Calculated data: effective hole mass and band gap of 11 crystals that contain gallium. Method: r2SCAN. Program: VASP 6.6.1.

```
crystal,structure,hole mass (mₑ),band gap (eV)
AlGa3Sb3P,Pmm2,0.11,0.42
Ga8Sb2As3P3,Pm,0.14,0.48
Ga5As4P,R3m,0.15,1.13
Ga3InSbP3,Cm,0.16,0.81
GaInP2,Amm2,0.21,1.44
GaCd2AuS4,I-42m,0.41,0.77
GaCd2CuS4,I-42m,0.68,0.98
ScAl3Ga4N8,Pm,0.76,3.20
Sc3Al3Ga2P8,Cmm2,1.42,1.15
Y2GaIn3N6,Cm,1.51,1.18
YGa3N4,Cm,1.63,1.71
```

There is a tendency here. Crystals with a larger band gap usually have a larger effective hole mass. Compare Ga5As4P with GaCd2AuS4. Ga5As4P has the larger band gap (1.13 eV against 0.77 eV), but its effective hole mass is smaller (0.15 mₑ against 0.41 mₑ).